Computed minimum direct gaps for crystals that contain oxygen

For 10 crystals that contain oxygen, the minimum direct gaps were calculated with HSE06@PBE. The calculations were performed with GPAW 26.7.0, and the results are collected in the table. Structural relaxation was carried out with LDA before the calculations reported here. The mean atomic mass is given for reference and is derived from the chemical formula alone.

```
crystal	mean atomic mass (u)	minimum direct gap (eV)
SnO2 (P4_2/mnm)	50.2	3.005
Zr2HfO6 (Immm)	50.8	5.642
HfGeO3 (cubic perovskite)	59.8	3.034
MgZnSi2O6 (R3)	24.2	7.104
Ge3SnO8 (C2/m)	38.7	3.407
SrO (P6_3/mmc)	51.8	4.228
ZrO2 (Pbca)	41.1	5.578
SrO (rock salt)	51.8	5.057
MgZn2CdO4 (Pmm2)	41.4	2.407
ZnO (P4_2/mnm)	40.7	2.673
```

The largest minimum direct gap in the table is found for MgZnSi2O6, at 7.104 eV, and the smallest for MgZn2CdO4, at 2.407 eV. For the crystals in the table, the mean atomic mass gives no clear indication of the minimum direct gap. For ZrO2 and MgZn2CdO4, nearly identical mean atomic masses (41.1 u vs 41.4 u) are accompanied by distinctly different minimum direct gaps (5.578 eV vs 2.407 eV).